Values of densities for crystals that contain niobium

Below are 12 crystals that contain niobium. Their densities come from calculations with r2SCAN+D3(BJ)-ATM, run in the unnamed code. Unlike the other columns, the mean atomic mass was not computed. It is simply read off from the formula.

| crystal | structure | density (g/cm³) | mean atomic mass (u) |
|---|---|---|---|
| K2TaNbO6 | Pm | 5.8 | 44.80 |
| Sr2NbInO6 | Fm-3m | 5.9 | 47.90 |
| BaCaNb2O6 | P4/mmm | 5.8 | 45.92 |
| TiNb4CN4 | R3m | 7.7 | 48.75 |
| NbW | P4/nmm | 13.8 | 138.37 |
| Y2TaNbO8 | C2 | 6.6 | 48.30 |
| TaNbN2 | P-6m2 | 11.9 | 75.47 |
| NbPO4 | Cmcm | 4.8 | 31.31 |
| Nb2CuIr | Pmm2 | 12.0 | 110.39 |
| NbW | P4/mmm | 13.8 | 138.37 |
| Zr3NbN4 | P4/mmm | 7.5 | 52.83 |
| Ti2NbWO8 | Cm | 5.9 | 41.71 |

Compare the columns for mean atomic mass and density. Where the mean atomic mass is higher, the density is mostly higher too. The tendency does not hold everywhere. Take BaCaNb2O6 and Ti2NbWO8. The mean atomic mass of BaCaNb2O6 is 45.92 u and that of Ti2NbWO8 is 41.71 u, so BaCaNb2O6 has the higher mean atomic mass. Even so, the density of BaCaNb2O6 is lower than that of Ti2NbWO8, 5.8 g/cm³ compared with 5.9 g/cm³. A simple rule links these quantities. Density equals mean atomic mass over volume per atom. For mass in u and volume in Å³, multiplying by 1.6605 gives g/cm³. It helps to look at a subset. Among the crystals, 6 contain oxygen. Their mean density is 5.8 g/cm³, against 11.1 g/cm³ for the remaining ones.